We calculated the elastic constant C12, Debye temperature, volume per atom and elastic constant C13 of 10 crystals of space group R3m with GFN1-xTB, using tblite. The values are collected below.

```
crystal	C12 (GPa)	elastic Debye temperature (K)	volume per atom (Å³)	C13 (GPa)
In7As3P4	48.17	222	27.148	42.8
In5As2P3	48.08	220	27.123	43.1
Ga5SbAs3P	45.57	264	24.654	33.5
Al2In3As3P2	51.00	234	24.492	43.5
Ga7As3P4	40.88	332	23.066	33.4
Si8GeSn	52.24	413	23.016	46.1
Al5As4P	48.62	343	21.581	40.5
Al4As3P	47.82	351	21.561	39.9
Al4AsP3	45.53	435	21.511	37.1
Al5B2As5P2	66.05	319	19.107	51.5
```

The volume per atom is largest for In7As3P4 and smallest for Al5B2As5P2, with values of 27.148 Å³ and 19.107 Å³. The volume per atom and the Debye temperature tend to move in opposite directions: where the volume per atom is larger, the Debye temperature is usually lower.

An exception appears with Si8GeSn, whose volume per atom of 23.016 Å³ exceeds that of Al5B2As5P2 (19.107 Å³). Its Debye temperature, 413 K, is nevertheless higher than that of Al5B2As5P2, 319 K. Similar volumes per atom do not imply similar Debye temperatures: Al5As4P and Al4AsP3 have volumes per atom of 21.581 Å³ and 21.511 Å³ but Debye temperatures of 343 K and 435 K. Crystals that contain indium (3 of them) average 26.254 Å³ in volume per atom, compared with 22.071 Å³ for the remaining entries. Some of these crystals exist only on paper, and calculations of this kind cannot tell whether they can be made.